**Table of elastic constant C44 and longitudinal speed of sound for crystals that contain gallium**

This table lists the elastic constant C44 and longitudinal speed of sound of 15 crystals that contain gallium, calculated with PET-MAD-S 1.6 in UPET 0.3.1.

| crystal | structure | C44 (GPa) | longitudinal speed of sound (km/s) |
|---|---|---|---|
| AlGa4N5 | R-3m | 133.6 | 8.23 |
| YGaN2 | P4/mmm | 113.7 | 7.40 |
| Al4GaP5 | I-4 | 62.7 | 7.30 |
| Ga7As3P4 | R3 | 40.3 | 5.29 |
| Ga2CuAsS2 | I-4m2 | 47.5 | 5.03 |
| Li5GaTeN2 | P4/mmm | 15.1 | 4.86 |
| LiGa | Fd-3m | 59.6 | 4.81 |
| GaAs | wurtzite | 33.2 | 4.72 |
| Ga2SbAs | R3m | 31.1 | 4.35 |
| Lu2ScGa9 | P-3m1 | 53.1 | 4.23 |
| GaPO4 | I-4 | 24.2 | 4.16 |
| AlGa4Sb5 | R3m | 24.3 | 4.06 |
| Ga3In2Sb4P | R3m | 23.6 | 3.89 |
| Ga3InSb4 | P-4m2 | 33.9 | 3.82 |
| Ga3In2Sb5 | R3m | 21.8 | 3.75 |

The highest longitudinal speed of sound in the table belongs to AlGa4N5, at 8.23 km/s, and the lowest longitudinal speed of sound belongs to Ga3In2Sb5, at 3.75 km/s. The elastic constant C44 and the longitudinal speed of sound mostly move together, so a higher elastic constant C44 usually means a higher longitudinal speed of sound. Compare Ga3InSb4 with Li5GaTeN2. Although the elastic constant C44 of Ga3InSb4 is higher (33.9 GPa against 15.1 GPa), its longitudinal speed of sound is lower, at 3.82 km/s against 4.86 km/s. The 3 crystals that contain nitrogen have a mean longitudinal speed of sound of 6.83 km/s, the others one of 4.62 km/s.